Calculated densities of crystals of two elements

This entry collects densities for 18 crystals of two elements. The values come from PBE+D3(BJ) calculations carried out in the unnamed plane-wave code. No calculation is needed for the mean atomic mass, which is determined by the formula.

```
crystal    structure  density (g/cm³)  mean atomic mass (u)
H4C            I-43m             0.54                  3.21
NaH        rock salt             1.52                 12.00
BN              Imm2             2.27                 12.41
C3N             P3m1             2.49                 12.51
Si3N4          P-43m             3.38                 20.04
SiC        rock salt             4.11                 20.05
MgF2          rutile             3.10                 20.77
TiB2          P6/mmm             4.64                 23.16
Na2S           P-3m1             1.90                 26.01
CoH        rock salt             8.11                 29.97
GaN           P4/nmm             5.74                 41.87
NiSi            Pnma             6.11                 43.39
HfO2        P4_2/nmc            10.42                 70.16
HfN        NiAs type            13.85                 96.25
SnSe     zinc blende             4.30                 98.84
AlIr       CsCl type            13.68                109.60
PdTe       NiAs type             9.17                117.01
TlBr       rock salt             6.07                142.14
```

There is a broad tendency for the mean atomic mass and the density to rise together, with some exceptions. The tendency does not hold for SnSe and CoH. Although SnSe has a higher mean atomic mass (98.84 u, against 29.97 u for CoH), its density of 4.30 g/cm³ is lower than the 8.11 g/cm³ of CoH. More room per atom, 38.2 Å³ against 6.1 Å³, explains why SnSe is less dense than CoH although its atoms are heavier. Density being mean atomic mass divided by volume per atom, the volume wins out here. The density is highest for HfN, at 13.85 g/cm³, and lowest for H4C, at 0.54 g/cm³. Crystals that contain carbon, of which there are 3, have a mean density of 2.38 g/cm³. The rest average 6.28 g/cm³.